Worked example with crystals of four elements: band gaps

Below you will find 9 crystals of four elements. Their band gaps were calculated with PBEsol, and GPAW 26.7.0 with local orbitals was the program used. Before these calculations, the crystal structures had been relaxed with PBE. The mean atomic mass in the table is not a calculated result. It follows directly from the chemical formula.

| crystal | mean atomic mass (u) | band gap (eV) |
|---|---|---|
| AlGa2As2P (P3m1) | 57.87 | 0.76 |
| ScNbPb2O6 (Amm2) | 64.83 | 2.69 |
| GaInSbAs (Pmm2) | 95.31 | 0.00 |
| BaSrTi2Se6 (P4/mmm) | 79.45 | 0.00 |
| MoPbH2O6 (R-3) | 40.12 | 0.75 |
| SiGeSn2O8 (C2) | 38.84 | 2.58 |
| GeSnPbC (P3m1) | 102.64 | 0.00 |
| AlGaInAs3 (Imm2) | 72.72 | 0.23 |
| GaCoCuAs (Pmn2_1) | 66.78 | 0.00 |

If we average separately, the 3 crystals that contain oxygen reach a mean band gap of 2.01 eV, and the rest reach 0.17 eV. As a general pattern, the mean atomic mass tends to be lower where the band gap is larger. Some crystals may not follow it. Not every pair follows it. Compare ScNbPb2O6 and MoPbH2O6: the band gap of ScNbPb2O6 is 2.69 eV, that of MoPbH2O6 is 0.75 eV, but for the mean atomic mass we find 64.83 u for ScNbPb2O6 and 40.12 u for MoPbH2O6, so the mean atomic mass of ScNbPb2O6 is higher. With PBEsol, calculated band gaps usually come out smaller than measured ones.